Using GPAW 26.7.0 with PBEsol, I obtained transverse speed of sound, mean nearest-neighbour distance, formation energy and Young's modulus for 11 crystals of three elements. These are listed in the table.

\begin{tabular}{lrrrrr}
\hline
crystal & structure & transverse speed of sound (km/s) & mean nearest-neighbour distance (Å) & formation energy (eV/atom) & Young's modulus (GPa) \\
\hline
CsSnI3 & cubic perovskite & 1.4 & 3.3341 & -1.122 & 22 \\
BaSrPb4 & P2\_1/m & 1.3 & 3.1738 & -0.455 & 39 \\
Y2PF3 & Cmmm & 2.8 & 2.2489 & -2.937 & 65 \\
CdCoF4 & Cmmm & 2.3 & 2.0546 & -1.847 & 73 \\
InCu2Au & P-3m1 & 1.5 & 2.6746 & 0.118 & 73 \\
Pb3SeS2 & I4/mmm & 2.0 & 2.9430 & -0.540 & 79 \\
HfTeF2 & P4/mmm & 2.6 & 2.2340 & -2.410 & 106 \\
LiAlGe & half-Heusler & 3.9 & 2.5905 & -0.287 & 119 \\
Ni8WMo & P4/m & 3.1 & 2.5034 & -0.120 & 279 \\
AlGaRu2 & P4/mmm & 3.5 & 2.5865 & -0.470 & 289 \\
NbVN2 & Pmm2 & 5.7 & 2.1180 & -1.287 & 587 \\
\hline
\end{tabular}

On the whole, a higher Young's modulus goes with a higher transverse speed of sound in this table. This does not hold for Pb3SeS2 and Y2PF3. Although Pb3SeS2 has the higher Young's modulus (79 GPa against 65 GPa), its transverse speed of sound of 2.0 km/s is lower than that of Y2PF3, 2.8 km/s.